Each row gives one of 10 films with (110) faces that contain aluminium. The columns hold the surface energy and mean nearest-neighbour distance, as calculated with EAM in LAMMPS 22 Jul 2025.

| crystal | crystal structure | film | surface energy (J/m²) | mean nearest-neighbour distance (Å) |
|---|---|---|---|---|
| Al5CoNi4(110) | P4/m | 13.7 Å | 2.49 | 2.440 |
| AlNi(110) | CsCl type | 4.0 Å | 1.88 | 2.478 |
| TaAlCo2(110) | Heusler | 6.2 Å | 1.61 | 2.542 |
| AlPt(110) | P4/mmm | 6.8 Å | 1.51 | 2.654 |
| AlFe3(110) | Fm-3m | 6.1 Å | 1.48 | 2.515 |
| Ti2AlCu(110) | Pmmm | 7.0 Å | 1.27 | 2.759 |
| TiAl(110) | P4/mmm | 16.0 Å | 1.18 | 2.813 |
| Al4Cu(110) | I4/mmm | 4.0 Å | 1.15 | 2.620 |
| Al(110) | fcc | 9.9 Å | 1.04 | 2.817 |
| Al5NiAg2(110) | Pmm2 | 4.7 Å | 1.04 | 2.697 |

A higher surface energy usually goes with a smaller mean nearest-neighbour distance here. This is a tendency, not a strict rule. Compare Ti2AlCu(110) with Al4Cu(110). The surface energy of Ti2AlCu(110) is higher, at 1.27 J/m² versus 1.15 J/m². Its mean nearest-neighbour distance, at 2.759 Å versus 2.620 Å, is larger all the same. The 3 crystals that contain nickel have a mean surface energy of 1.80 J/m². The others have a mean of 1.32 J/m².